Formation energy and volume per atom in crystals of space group Cmcm

We use VASP to calculate, with PBE, the formation energy and volume per atom of 13 crystals of space group Cmcm. The table collects the results. The formula gives the mean atomic mass directly, independent of the calculations.

| crystal | mean atomic mass (u) | formation energy (eV/atom) | volume per atom (Å³) |
|---|---|---|---|
| Zr2CoSn4 | 102.32 | -0.36 | 21.36 |
| Y5CdFe5 | 76.02 | -0.02 | 20.71 |
| PrZrFeGe4 | 82.64 | -0.52 | 19.45 |
| Ca2Ni4Ag3 | 70.95 | -0.01 | 17.85 |
| ZrCu | 77.39 | -0.13 | 17.66 |
| Tm3Fe2Si3 | 87.84 | -0.69 | 17.60 |
| TbAl2Ga2Co | 68.55 | -0.47 | 17.17 |
| DyCo2AsP | 77.25 | -0.69 | 15.85 |
| Al5Fe2Si5 | 32.25 | -0.08 | 14.75 |
| WMoO6 | 46.97 | -2.05 | 14.45 |
| TmNi2SiB | 65.04 | -0.56 | 13.49 |
| FeSO4 | 25.32 | -1.23 | 12.02 |
| TaPO4 | 45.99 | -2.13 | 11.30 |

Crystals with a larger volume per atom mostly have a higher mean atomic mass as well. Y5CdFe5 and Tm3Fe2Si3 break the tendency. The volume per atom is larger for Y5CdFe5 (20.71 Å³, against 17.60 Å³), while the mean atomic mass is lower for Y5CdFe5 (76.02 u, against 87.84 u).